For 9 crystals that contain zinc, we calculated the effective electron mass, shear modulus, longitudinal speed of sound and Poisson's ratio. The calculations used HISS and were carried out in the unnamed code.

```
crystal	electron mass (mₑ)	shear modulus (GPa)	longitudinal speed of sound (km/s)	Poisson's ratio
ZnCd3Te4 (P3m1)	0.122	17.31	3.43	0.33
NaZn2AlTe4 (I-42m)	0.164	14.78	3.62	0.34
Zn2AlAuTe4 (I-42m)	0.120	25.26	3.79	0.30
Zn2AlAgTe4 (I-42m)	0.144	22.79	3.84	0.30
Zn2SeO (P-4m2)	0.184	37.69	5.12	0.33
ZnS (wurtzite)	0.212	37.28	5.64	0.30
MgZnS2 (P3m1)	0.233	27.14	5.92	0.33
Zn2SiSnO6 (R3)	0.324	121.42	8.02	0.29
TiZn2GeO6 (R3)	1.512	114.46	8.08	0.29
```

Crystals with a larger effective electron mass tend to have a higher longitudinal speed of sound as well. ZnCd3Te4 and Zn2AlAuTe4 go against this tendency. ZnCd3Te4 has the larger effective electron mass, 0.122 mₑ against 0.120 mₑ. Yet its longitudinal speed of sound is lower, 3.43 km/s against 3.79 km/s.